## Calculated elastic constant C12 and volume per atom of crystals of space group Pm-3m

For 9 crystals of space group Pm-3m, the table gives the elastic constant C12 and volume per atom as obtained from LDA calculations carried out with VASP 6.6.1. The mean atomic mass is simply obtained from the formula, whereas the other values come from the calculations.

| crystal | C12 (GPa) | volume per atom (Å³) | mean atomic mass (u) |
|---|---|---|---|
| LaY3Se4 | 20 | 23.700 | 90.2 |
| LaSc3B | 36 | 21.343 | 56.9 |
| LaBi3Se4 | 38 | 27.830 | 135.2 |
| Sc3AlC | 45 | 17.403 | 34.8 |
| Y3InN4 | 94 | 13.674 | 54.7 |
| YAg3C | 110 | 16.377 | 84.9 |
| Fe3RhN | 132 | 10.143 | 56.9 |
| HfAg3C | 145 | 15.372 | 102.8 |
| Ti3InN4 | 170 | 9.980 | 39.3 |

As a rule, though not always, a crystal with a higher elastic constant C12 has a smaller volume per atom. LaBi3Se4 and LaY3Se4 go against this trend. LaBi3Se4 has the higher elastic constant C12 of the two (38 GPa against 20 GPa), yet its volume per atom, 27.830 Å³, is larger than that of LaY3Se4, 23.700 Å³. Among the entries, 3 crystals contain lanthanum. Their elastic constant C12 averages 31 GPa, while the others average 116 GPa.